## Table of density and band gap, crystals that contain titanium

Below are 13 crystals that contain titanium with their density and band gap. Each value was computed in VASP 6.6.1 at the rSCAN level.

| crystal | structure | density (g/cm³) | band gap (eV) |
|---|---|---|---|
| TiWN2 | Pmm2 | 10.955 | 0.0 |
| Hf3Ti2Nb2C7 | Imm2 | 9.378 | 0.0 |
| Hf2TiO6 | Immm | 9.111 | 2.1 |
| Hf3Ti2O10 | I4/mmm | 8.703 | 1.7 |
| Ti4PdPt3Si4 | P-43m | 8.212 | 1.0 |
| Ti3AuC | Pm-3m | 8.120 | 0.0 |
| Ti3TlC | Pm-3m | 7.846 | 0.0 |
| Ba3Zr2TiO9 | P-3m1 | 6.187 | 3.0 |
| SrTiO3 | P4/mbm | 5.098 | 2.2 |
| TiO2 | fluorite | 4.816 | 1.5 |
| TiAl10W | P312 | 4.485 | 0.0 |
| TiGe | zinc blende | 4.050 | 0.4 |
| MgTi4O8 | R-3m | 3.919 | 0.0 |

Sorting by band gap does not sort the density in any clear way. The 3 crystals that contain hafnium have a mean density of 9.064 g/cm³. The rest average 6.369 g/cm³.